Computed maximum gap near the Fermi level and maximum atomic spin moment across point defects in crystals that contain manganese

Listed below are the maximum gap near the Fermi level and maximum atomic spin moment of 9 point defects in crystals that contain manganese. The numbers come from calculations with HSE06 as the method and VASP as the code. The geometries come from a prior relaxation with PBE, a method other than the one used for the properties.

```
crystal     crystal structure                               defect  max. gap near the Fermi level (eV)  max. spin moment of an atom (μB)
KMnF3        cubic perovskite                               25% Cu                               3.195                              4.55
MnNiO3                    R-3                               25% Mg                               1.143                              3.18
Li2NbMn3O8               C2/m           Mg-doped, cell of 28 atoms                               0.846                              3.74
MgMnTe2                 P-4m2           Ca-doped, cell of 32 atoms                               3.244                              4.42
MnO                      R-3m          O vacancy, cell of 27 atoms                               2.438                              4.52
MgMnF4                   Cmmm  Mg-on-Mn antisite, cell of 24 atoms                               5.238                              4.66
CsMnI3               P6_3/mmc         Mn vacancy, cell of 29 atoms                               2.728                              4.51
Rb2MnS2                  Ibam                               25% Ba                               1.868                              4.11
Mn3Cd2O8               P6_3mc            F-doped, cell of 26 atoms                               2.130                              3.77
```

Crystals with a larger maximum atomic spin moment tend to have a larger maximum gap near the Fermi level as well. The O vacancy in MnO and Ca-doped MgMnTe2 go against this tendency: the O vacancy in MnO has the larger maximum atomic spin moment (4.52 μB against 4.42 μB), yet its maximum gap near the Fermi level is smaller, 2.438 eV against 3.244 eV.